### Results for sheets that contain aluminium: mean nearest-neighbour distance and minimum direct gap

We calculated the mean nearest-neighbour distance and minimum direct gap of 7 sheets that contain aluminium with PBEsol, using VASP, and collected the results in this table.

| crystal | mean nearest-neighbour distance (Å) | minimum direct gap (eV) |
|---|---|---|
| NbAlAs2I2 | 2.594 | 0.7 |
| CaAl2S4 | 2.292 | 1.7 |
| MgAl2S4 | 2.263 | 2.2 |
| AlGa2Sb3Se9 | 2.635 | 0.8 |
| BeAl2S4 | 2.234 | 2.0 |
| NbAlAs2Cl2 | 2.418 | 0.7 |
| AlGe2SbS5 | 2.576 | 0.8 |

On the whole, a larger minimum direct gap goes along with a smaller mean nearest-neighbour distance in this table. Not every pair fits. The minimum direct gap of AlGa2Sb3Se9 is larger than that of NbAlAs2Cl2 (0.8 eV against 0.7 eV), and still the mean nearest-neighbour distance of AlGa2Sb3Se9 is larger (2.635 Å against 2.418 Å). On average, the minimum direct gap is 1.7 eV for the 4 crystals that contain sulfur and 0.7 eV for the rest.